Calculated density of states near the Fermi level, degree of spin polarisation near the Fermi level and mean nearest-neighbour distance are tabulated for 9 crystals with the cubic perovskite structure that contain oxygen. Calculations were done with PBE in VASP 6.6.1. No calculation was needed for the mean atomic mass, which follows directly from the formula.

\begin{tabular}{lrrrr}
\hline
crystal & DOS within 0.2 eV of the Fermi level (states/eV per atom) & degree of spin polarisation (\%) & mean atomic mass (u) & mean nearest-neighbour distance (Å) \\
\hline
NdAlO3 & 1.38 & 100.0 & 43.8 & 2.0366 \\
YFeO3 & 0.51 & 68.5 & 38.5 & 2.0443 \\
NdNiO3 & 1.66 & 88.2 & 50.2 & 2.0510 \\
CaVO3 & 0.32 & 13.9 & 27.8 & 2.0595 \\
SrCoO3 & 0.71 & 75.2 & 38.9 & 2.0764 \\
BiFeO3 & 0.54 & 59.6 & 62.6 & 2.0887 \\
SrVO3 & 0.34 & 16.1 & 37.3 & 2.0926 \\
VPbO3 & 0.39 & 29.1 & 61.2 & 2.1117 \\
RuPbO3 & 0.54 & 7.1 & 71.3 & 2.1579 \\
\hline
\end{tabular}

A larger mean nearest-neighbour distance mostly goes with a lower degree of spin polarisation near the Fermi level here. Compare BiFeO3 (mean nearest-neighbour distance 2.0887 Å, degree of spin polarisation near the Fermi level 59.6 %) with CaVO3 (mean nearest-neighbour distance 2.0595 Å, degree of spin polarisation near the Fermi level 13.9 %). BiFeO3 has the larger mean nearest-neighbour distance, yet the higher degree of spin polarisation near the Fermi level. With almost equal mean nearest-neighbour distance, 2.0887 Å for BiFeO3 and 2.0926 Å for SrVO3, the two still differ clearly in degree of spin polarisation near the Fermi level (59.6 % and 16.1 %).